This table gives 11 crystals of space group Imm2 and their shear modulus and longitudinal speed of sound. All values come from PET-OMat-S calculations run in UPET 0.3.1.

```
crystal     shear modulus (GPa)  longitudinal speed of sound (km/s)
TiNb3N4                   201.9                                 8.8
B5As2N3                   163.8                                 9.4
Si2Ge3SnN8                159.6                                 8.6
Hf3VN4                    139.4                                 6.1
NbVP2                     105.0                                 7.3
SiGe9                      44.3                                 4.9
Ga2BSb2As                  34.7                                 4.4
AlGa2SbAs2                 33.5                                 4.6
Mg3TeSeS                   15.6                                 4.6
Mg5TeSe3S                  15.3                                 4.5
In2AuSb3                    4.1                                 2.7
```

The lowest shear modulus is found for In2AuSb3, with 4.1 GPa. The highest is found for TiNb3N4, with 201.9 GPa. Most crystals with a higher longitudinal speed of sound also show a higher shear modulus. Mg3TeSeS and Ga2BSb2As are an exception. Mg3TeSeS has the higher longitudinal speed of sound (4.6 km/s against 4.4 km/s). Yet its shear modulus is lower, at 15.6 GPa against 34.7 GPa.